Table of mean nearest-neighbour distance and density of states near the Fermi level for elemental crystals

GPAW was used with r2SCAN to calculate the mean nearest-neighbour distance and density of states near the Fermi level of 9 elemental crystals. The table gives the results.

\begin{tabular}{lrrr}
\hline
crystal & structure & mean nearest-neighbour distance (Å) & DOS within 0.2 eV of the Fermi level (states/eV per atom) \\
\hline
La & hcp & 3.728 & 1.9 \\
La & fcc & 3.741 & 1.8 \\
Ta & Pm-3n & 2.726 & 0.8 \\
Se & Pm-3m & 2.812 & 0.5 \\
Ga & I-43d & 2.800 & 0.4 \\
Al & fcc & 2.825 & 0.4 \\
S & C2/m & 2.264 & 0.3 \\
Cu & hcp & 2.539 & 0.3 \\
Ge & Ia-3 & 2.431 & 0.1 \\
\hline
\end{tabular}

The density of states near the Fermi level is highest for La (hcp) and lowest for Ge. The values are 1.9 states/eV per atom and 0.1 states/eV per atom. Where the density of states near the Fermi level is higher, the mean nearest-neighbour distance is mostly larger too. Check Ta and Al for yourself. Ta has the higher density of states near the Fermi level (0.8 states/eV per atom, against 0.4 states/eV per atom for Al), yet its mean nearest-neighbour distance (2.726 Å) is smaller than that of Al (2.825 Å).